What follows is a table of electron affinity, minimum direct gap and mean nearest-neighbour distance for 9 films with (11-20) faces, all of it calculated with PBEsol+D3 in SIESTA 5.4.2.

| crystal | crystal structure | film | electron affinity (eV) | minimum direct gap (eV) | mean nearest-neighbour distance (Å) |
|---|---|---|---|---|---|
| CdO(11-20) | wurtzite | 5.4 Å | 4.9 | 0.9 | 2.141 |
| InN(11-20) | wurtzite | 9.0 Å | 4.9 | 0.6 | 2.131 |
| MgGeN2(11-20) | P3m1 | 6.4 Å | 3.9 | 1.0 | 1.864 |
| CdS(11-20) | wurtzite | 6.2 Å | 3.7 | 2.3 | 2.474 |
| GaInSb2(11-20) | P3m1 | 9.1 Å | 3.7 | 1.2 | 2.694 |
| Zn3Te2Se(11-20) | P3m1 | 6.4 Å | 3.7 | 2.0 | 2.522 |
| CdTe(11-20) | wurtzite | 9.2 Å | 3.5 | 1.9 | 2.766 |
| MgZnSe2(11-20) | R3m | 4.1 Å | 3.1 | 2.9 | 2.431 |
| LaAuO2(11-20) | R-3m | 7.8 Å | 1.4 | 2.6 | 2.073 |

Crystals with a larger minimum direct gap mostly turn out to have a smaller electron affinity. The tendency does not hold for CdS(11-20) compared with CdTe(11-20). Although the minimum direct gap of CdS(11-20) is larger (2.3 eV against 1.9 eV), its electron affinity, 3.7 eV, is larger than the 3.5 eV of CdTe(11-20). The minimum direct gaps range from 0.6 eV for InN(11-20) up to 2.9 eV for MgZnSe2(11-20).